## Results for crystals of space group P-6m2 that contain tellurium: density, lattice parameter c and bulk modulus

For 7 crystals of space group P-6m2 that contain tellurium, the density, lattice parameter c and bulk modulus were calculated with PBE+D3(BJ) using GPAW. The results are tabulated below.

| crystal | density (g/cm³) | c (Å) | bulk modulus (GPa) |
|---|---|---|---|
| Ga2TeS | 4.858 | 15.87 | 31 |
| WMoTe2Se2 | 8.793 | 13.26 | 53 |
| WMoTe2S2 | 8.132 | 12.95 | 58 |
| GaInTe2 | 5.683 | 16.90 | 25 |
| InTe | 5.790 | 17.31 | 25 |
| Al2TeSe | 3.943 | 16.66 | 29 |
| GaInTeSe | 5.482 | 16.69 | 28 |

The mean bulk modulus was 26 GPa for the 3 crystals that contain indium and 43 GPa for all other entries. Crystals with a higher bulk modulus mostly had a smaller lattice parameter c.